# Defect formation energy, outward shift of the neighbours and maximum shift of a host atom for a set of platinum vacancies

This table contains calculated values of defect formation energy, outward shift of the neighbours and maximum shift of a host atom for 18 platinum vacancies. All calculations were done in UPET using PET-MAD-S 1.6.

```
crystal     crystal structure                                                                 defect  defect formation energy (eV)  mean outward shift of neighbours (Å)  max. shift of a host atom (Å)
PtW                    P4/mmm                                           Pt vacancy, cell of 31 atoms                           2.9                                 -0.05                          0.055
PdPt                   P4/mmm  Pt vacancy, −0.5% biaxial strain in the (001) plane, cell of 31 atoms                           1.1                                 -0.04                          0.056
PdPtTe4                P2_1/c                                           Pt vacancy, cell of 23 atoms                           0.4                                  0.01                          0.100
Al3Pt2                  P-3m1                                           Pt vacancy, cell of 44 atoms                           0.5                                 -0.01                          0.109
ZrPt4MoSi6                 Pm                             Pt vacancy (site 1 of 4), cell of 23 atoms                           3.0                                  0.00                          0.113
MgPtSb           half-Heusler                                           Pt vacancy, cell of 23 atoms                           1.8                                 -0.05                          0.116
ThPt2             cubic Laves                                           Pt vacancy, cell of 23 atoms                           2.4                                 -0.14                          0.169
AlAuPt10P2               Pmmm                            Pt vacancy (12-fold site), cell of 27 atoms                           1.1                                 -0.05                          0.170
YGa3Pt                  I-4m2                                           Pt vacancy, cell of 24 atoms                           1.9                                 -0.18                          0.183
Pt3Sn4                   R-3m                   Pt vacancy (next to 1 Pt and 7 Sn), cell of 27 atoms                           0.6                                 -0.07                          0.186
FePtSi4                  R-3m                                           Pt vacancy, cell of 23 atoms                           3.5                                 -0.12                          0.194
PdPtSi2                Pmc2_1    Pt vacancy, −2% biaxial strain in the (001) plane, cell of 31 atoms                           2.0                                 -0.10                          0.225
ZnAgPt2                  Pmmm    Pt vacancy, +1% biaxial strain in the (100) plane, cell of 31 atoms                           0.9                                 -0.04                          0.229
TiPtGe           half-Heusler                                           Pt vacancy, cell of 23 atoms                           3.5                                 -0.16                          0.269
Ni3Pt3Sb2               P-4m2             Pt vacancy (next to 6 Ni, 2 Pt and 4 Sb), cell of 31 atoms                           0.5                                 -0.06                          0.352
Ti3PtSi4                   Pm                                           Pt vacancy, cell of 31 atoms                           1.7                                 -0.16                          0.697
Pt2Si3               P6_3/mmc                                           Pt vacancy, cell of 29 atoms                           1.3                                 -0.12                          0.706
ZrPt3Si4                   Pm                             Pt vacancy (site 1 of 3), cell of 31 atoms                           1.6                                 -0.18                          1.407
```

For most crystals in the table, a larger maximum shift of a host atom corresponds to a smaller outward shift of the neighbours. This does not hold for the Pt vacancy in ZnAgPt2 and the Pt vacancy in ThPt2: the Pt vacancy in ZnAgPt2 has the larger maximum shift of a host atom of the two, 0.229 Å compared with 0.169 Å, while its outward shift of the neighbours of -0.04 Å is larger than the -0.14 Å of the Pt vacancy in ThPt2. The energies listed are for neutral defects, where atoms are exchanged with the pure elements.